# Calculated band gaps of crystals that contain antimony

For 11 crystals that contain antimony, the table reports the band gaps as calculated with HSE06 in VASP. Before these calculations, a relaxation with r2SCAN fixed the crystal structures. The calculations do not produce the mean atomic mass. The formula alone determines it.

```
crystal       structure  band gap (eV)  mean atomic mass (u)
Al2In3Sb2P3          Cm            1.2                 73.49
Al3GaSb4          P-43m            1.1                 79.71
Al6Sb2AsP3         P3m1            0.9                 47.77
Al6SbP5            P3m1            0.8                 36.54
Al3Ga2Sb4P          R3m            0.7                 73.84
Al2Ga4Sb3As3       P3m1            0.5                 76.91
Ba2AgSb         Heusler            0.5                126.07
YSb           CsCl type            0.0                105.33
AlBSbN             P3m1            0.0                 43.39
Cu3SbTe3S            Cm            0.0                 90.91
AlB3Sb2N2          P3m1            0.0                 41.37
```

In these crystals, the band gap does not follow the mean atomic mass in any clear way. Averaged over the 4 crystals that contain phosphorus, the band gap is 0.9 eV. The remaining crystals average 0.3 eV. Al2In3Sb2P3 and Al3Ga2Sb4P have nearly the same mean atomic mass (73.49 u and 73.84 u) but clearly different band gaps (1.2 eV and 0.7 eV).